The table below lists the calculated maximum atomic spin moment and maximum gap near the Fermi level of 11 point defects in crystals that contain aluminium. All values were obtained with HSE06+D3(BJ) in VASP. Before these calculations, the structures were relaxed with a different method, PBE.

| crystal | crystal structure | defect | max. spin moment of an atom (μB) | max. gap near the Fermi level (eV) |
|---|---|---|---|---|
| AlGa2SbAs2 | Cm | As-on-Al antisite (site 1 of 2), cell of 36 atoms | 0.000 | 0.6 |
| Al2AsP | R3m | P vacancy, cell of 27 atoms | 0.058 | 1.3 |
| AlInS3 | R-3 | 12.5% Cd | 0.088 | 2.0 |
| AlGa5As6 | R3 | Al-on-As antisite (site 3 of 4), cell of 48 atoms | 0.105 | 0.6 |
| AlInAsP | P3m1 | In vacancy, cell of 35 atoms | 0.127 | 0.8 |
| AlN | zinc blende | 12.5% Zn | 0.182 | 3.6 |
| InAlN2 | Pmc2_1 | Cd-doped, +0.8% biaxial strain in the (001) plane, cell of 32 atoms | 0.283 | 1.4 |
| AlCl3 | – | 12.5% Ge, sheet | 0.294 | 3.7 |
| AlGaS3 | C2/m | Ga vacancy, cell of 29 atoms | 0.400 | 1.2 |
| AlInCu2O4 | Pnnm | In vacancy, cell of 31 atoms | 0.412 | 0.8 |
| MgAlGaO4 | R3m | 25% N | 0.718 | 1.1 |

Separating out the 4 crystals that contain arsenic gives an average maximum gap near the Fermi level of 0.8 eV for this group and 2.0 eV for all others. In this table, the maximum gap near the Fermi level and the maximum atomic spin moment show no clear relation to each other.